Crystals that contain oxygen: band gaps

We compute the band gaps of 13 crystals that contain oxygen with SCAN, using VASP, and collect the results in the table. We take the crystal structures as relaxed with PBEsol and do not relax them again. The mean atomic mass does not come from the calculations but follows from the formula.

```
crystal    structure  band gap (eV)  mean atomic mass (u)
Mg3B2O6         Pnnm            6.1                  17.3
Si3GeO8           C2            5.4                  23.7
Sc2O3          P-3m1            4.0                  27.6
TiO2          P3_221            3.8                  26.6
BaGe3SnO9      P-6c2            3.5                  44.1
Ta3NbO10          Cm            2.3                  56.8
Y3ClO4        P4/mmm            1.9                  45.8
GeAsO3         Fm-3m            0.7                  39.1
HfNbPb2O6     P4/mmm            0.0                  78.2
Cr2MoO9        P-3m1            0.0                  28.7
Fe2SbO5     I4_1/amd            0.0                  39.2
La2AsO2       I4/mmm            0.0                  76.9
NiBiO3           R3c            0.0                  63.1
```

Where the mean atomic mass is higher, the band gap is usually smaller. One exception involves Ta3NbO10 and Cr2MoO9. The mean atomic mass of Ta3NbO10 is higher (56.8 u against 28.7 u), but its band gap is larger (2.3 eV against 0.0 eV).